This table holds the density, bulk modulus and minimum optical phonon frequency of 18 crystals of space group Pm, calculated with SevenNet-0 in SevenNet.

```
crystal      density (g/cm³)  bulk modulus (GPa)  min. optical phonon at Γ (cm⁻¹)
Ga8Sb3As2P3             4.94                52.9                               51
La2LuScO6               6.68               132.8                               61
Ni3Ag2PdSn2             9.80               121.3                               65
Co3RuSiGe               8.73               187.1                               64
Hf2TiTaSi4              8.95               157.5                               76
NiAg4PdSn2              9.80                94.6                               51
AlGa2As2P               4.24                68.1                               62
Si3Ge3Sn2               4.49                56.4                               48
HfTiSiGe                8.13               132.9                               89
HfCo2Si4Ge              6.69               122.7                               73
In6Sb2AsP3              5.06                42.4                               33
ZnBe3SeO3               3.95                85.2                               80
AlIn5P6                 4.28                59.0                               57
GeSn5N8                 5.57               100.5                               55
TiNbSiGe                6.32               141.3                               81
Ni8SiGe7                7.76               135.7                               53
CuAg5Sn2                9.34                77.9                               52
Mg7HgTe8                4.15                35.7                               23
```

On the whole, the bulk modulus is higher where the minimum optical phonon frequency is higher. I note ZnBe3SeO3 against Ni8SiGe7 as an exception: the minimum optical phonon frequency is 80 cm⁻¹ vs. 53 cm⁻¹, so the minimum optical phonon frequency of ZnBe3SeO3 is higher, while its bulk modulus, 85.2 GPa, is lower than the 135.7 GPa I get for Ni8SiGe7. Likewise, HfTiSiGe does not follow the trend when set against Co3RuSiGe: with 89 cm⁻¹ its minimum optical phonon frequency is higher than the 64 cm⁻¹ of Co3RuSiGe, and still its bulk modulus is lower (132.9 GPa vs. 187.1 GPa). The 3 crystals that contain titanium have a mean minimum optical phonon frequency of 82 cm⁻¹, the others one of 55 cm⁻¹.